This table contains 9 crystals with the fcc structure. Their density and volume per atom were computed in VASP with revPBE+D4.

```
crystal,density (g/cm³),volume per atom (Å³)
Au,19.06,17.16
Rh,12.73,13.42
Pd,11.90,14.85
Ag,10.66,16.81
Ni,9.29,10.49
Sb,7.90,25.60
Ti,4.61,17.23
Al,2.87,15.63
Be,1.93,7.76
```

The density ranges from 1.93 g/cm³ for Be to 19.06 g/cm³ for Au. The values show no evident connection between the volume per atom and the density. The mean atomic mass in u, divided by the volume per atom in Å³ and multiplied by 1.6605, gives the density in g/cm³.